### The densities of states near the Fermi level of crystals of space group P6_3/mmc

Here we compare 16 crystals of space group P6_3/mmc by their densities of states near the Fermi level. The values are not measured but calculated, with LDA in FLEUR. The crystal structures had been relaxed beforehand with another method, PBEsol. Unlike the other columns, the mean atomic mass was not calculated but taken from the formula.

| crystal | mean atomic mass (u) | DOS within 0.2 eV of the Fermi level (states/eV per atom) |
|---|---|---|
| Pt2Si | 139 | 0.41 |
| La | 139 | 1.54 |
| PdIrGe | 124 | 0.55 |
| Ag | 108 | 0.27 |
| WN | 99 | 0.31 |
| Y | 89 | 1.50 |
| Ti3Bi | 88 | 1.51 |
| MnCoSn | 78 | 0.80 |
| Zr2RuN | 74 | 0.41 |
| Li2Pt | 70 | 0.15 |
| MnCoGe | 62 | 0.86 |
| Li2AuP | 60 | 0.08 |
| Co | 59 | 0.99 |
| MoC | 54 | 0.34 |
| Co2Si | 49 | 0.90 |
| MnCoSi | 47 | 0.86 |

Of all the crystals listed, La has the highest density of states near the Fermi level (1.54 states/eV per atom) and Li2AuP the lowest (0.08 states/eV per atom). Knowing the mean atomic mass of a crystal in this table tells us little about its density of states near the Fermi level.